# Table of mean nearest-neighbour distance and surface energy for films with (100) faces that contain oxygen

In the following table, 13 films with (100) faces that contain oxygen are compared by their mean nearest-neighbour distance and surface energy, as calculated with MACE-MPA-0 in MACE 0.3.16.

```
crystal,crystal structure,film,mean nearest-neighbour distance (Å),surface energy (J/m²)
K4I2O(100),I4/mmm,13.4 Å,2.877,0.18
CeO2(100),I4_1/amd,6.4 Å,2.152,0.61
Gd2CuO4(100),I4/mmm,3.9 Å,2.093,1.02
HfO2(100),P4_2/nmc,12.4 Å,2.060,1.24
ZrO2(100),Pca2_1,10.6 Å,2.044,1.03
ZrHfO4(100),Cmmm,13.7 Å,2.035,0.80
Li2NiAuO4(100),I-4m2,4.3 Å,2.029,0.58
LaTaO4(100),I-4m2,10.0 Å,2.021,0.66
HfTa2O6(100),I4/mmm,7.1 Å,1.994,0.67
MgZnO2(100),Pmn2_1,9.9 Å,1.951,1.12
VO2(100),P4_2/mnm,13.7 Å,1.876,0.77
HfTiO4(100),Pmn2_1,5.9 Å,1.859,0.38
MgSiO3(100),C2/m,5.2 Å,1.783,0.81
```

The mean nearest-neighbour distance and the surface energy of these crystals show no evident connection. The surface energy of HfO2(100) is 1.24 J/m², that of ZrHfO4(100) is 0.80 J/m², even though their mean nearest-neighbour distance is nearly identical (2.060 Å and 2.035 Å).